# Band gaps for a set of crystals of two elements

We consider here 15 crystals of two elements, whose band gaps were computed with PBE0 in VASP 6.6.1 and are listed in the table that follows. It should be borne in mind that the mean atomic mass follows from the formula rather than from the calculations.

```
crystal             band gap (eV)  mean atomic mass (u)
AgRh (WC type)               0.00                105.39
InPd (CsCl type)             0.00                110.62
PbS (R3m)                    1.58                119.63
CdTe (zinc blende)           2.09                120.00
SrTe (rock salt)             3.18                107.61
AgI (wurtzite)               3.18                117.39
AgI (zinc blende)            3.19                117.39
BaTe (zinc blende)           3.98                132.47
CsH (CsCl type)              4.30                 66.96
RbBr (rock salt)             6.17                 82.69
KBr (rock salt)              6.28                 59.50
CsBr (CsCl type)             6.31                106.41
LiBr (rock salt)             6.91                 43.42
SiO2 (P6_422)                8.28                 20.03
NaF (rock salt)              9.20                 20.99
```

There is a general tendency for the band gap to be smaller in those crystals whose mean atomic mass is higher. Compare BaTe with AgRh. With 132.47 u against 105.39 u, BaTe has a higher mean atomic mass, yet its band gap of 3.98 eV is larger than the 0.00 eV of AgRh. A mean band gap of 6.42 eV is found for the 4 crystals that contain bromine, and one of 3.54 eV for the remaining crystals. Consider AgRh and CsBr. Their mean atomic masses are nearly equal, 105.39 u against 106.41 u, whereas their band gaps, 0.00 eV against 6.31 eV, are not.